## Calculated maximum zone-centre phonon frequency without LO shift, minimum optical phonon frequency and mean nearest-neighbour distance of crystals that contain bismuth

The maximum zone-centre phonon frequency without LO shift, minimum optical phonon frequency and mean nearest-neighbour distance of 12 crystals that contain bismuth were calculated with r2SCAN+rVV10 in the unnamed code and are tabulated below.

```
crystal         structure  max. phonon at Γ, no LO shift (cm⁻¹)  min. optical phonon at Γ (cm⁻¹)  mean nearest-neighbour distance (Å)
CdBi2              I4/mmm                                 97.93                           -34.72                               3.3046
Ba2Bi2Te5           P-3m1                                108.90                           -48.68                               3.2440
Sr2Bi2Te5           P-3m1                                139.37                           -37.09                               3.1676
NiCu2Bi           Heusler                                162.07                            80.09                               2.6833
GeBi2Te4              R3m                                177.73                            32.47                               3.0156
YNiBi        half-Heusler                                185.40                           151.65                               2.7804
BiSb3Te2Se4            Cm                                187.67                            39.34                               2.8888
GeBi2Se4              R3m                                203.83                            33.93                               2.8128
LaBiTe2O           P4/nmm                                421.50                            20.03                               2.7296
LaBiS2O            P4/nmm                                504.61                           -78.78                               2.5172
Li2NbBiO6             R-3                                779.05                           119.32                               1.9561
Ba2TaBiO6             R-3                                784.05                            24.28                               2.1706
```

Crystals with a higher maximum zone-centre phonon frequency without LO shift generally have a smaller mean nearest-neighbour distance. BiSb3Te2Se4 departs from this: its maximum zone-centre phonon frequency without LO shift is higher than that of NiCu2Bi (187.67 cm⁻¹ against 162.07 cm⁻¹), yet its mean nearest-neighbour distance is larger (2.8888 Å against 2.6833 Å). CdBi2 has the largest mean nearest-neighbour distance in the table, at 3.3046 Å, and Li2NbBiO6 the smallest, at 1.9561 Å. Negative values among the tabulated phonon frequencies correspond to imaginary modes, meaning that the structure in this form is not stable.